**Surface energy and mean nearest-neighbour distance of films with (11-20) faces, calculated values**

The table below gives the surface energy and mean nearest-neighbour distance of 12 films with (11-20) faces, all calculated with PET-OMAD-S in UPET.

| crystal | crystal structure | film | surface energy (J/m²) | mean nearest-neighbour distance (Å) |
|---|---|---|---|---|
| Ga3In2As4P(11-20) | R3m | 4.1 Å | 0.523 | 2.424 |
| CdSnSb2(11-20) | R3m | 7.1 Å | 0.383 | 2.792 |
| TiMoC(11-20) | P3m1 | 7.5 Å | 3.339 | 2.043 |
| Sc2TeSeO(11-20) | R3m | 3.7 Å | 0.523 | 2.315 |
| AlInSbAs(11-20) | P3m1 | 10.8 Å | 0.507 | 2.542 |
| ZnCdTe2(11-20) | P3m1 | 4.4 Å | 0.217 | 2.615 |
| AlBN2(11-20) | R3m | 5.7 Å | 0.917 | 1.548 |
| Ge2SnSe2S(11-20) | P3m1 | 5.9 Å | 0.509 | 2.498 |
| Al3Ga2AsP4(11-20) | R3m | 3.9 Å | 0.758 | 2.306 |
| Ni2Ge(11-20) | P6_3/mmc | 7.9 Å | 1.401 | 2.350 |
| ZnGeAsP(11-20) | R3m | 7.8 Å | 0.704 | 2.312 |
| MgO(11-20) | wurtzite | 9.9 Å | 1.472 | 1.943 |

The surface energy ranges from 0.217 J/m² for ZnCdTe2(11-20) to 3.339 J/m² for TiMoC(11-20). In most cases, the crystal with the higher surface energy has the smaller mean nearest-neighbour distance. Not every pair follows the tendency. TiMoC(11-20) has a higher surface energy than AlBN2(11-20) (3.339 J/m² against 0.917 J/m²), yet its mean nearest-neighbour distance of 2.043 Å is larger than the 1.548 Å of AlBN2(11-20).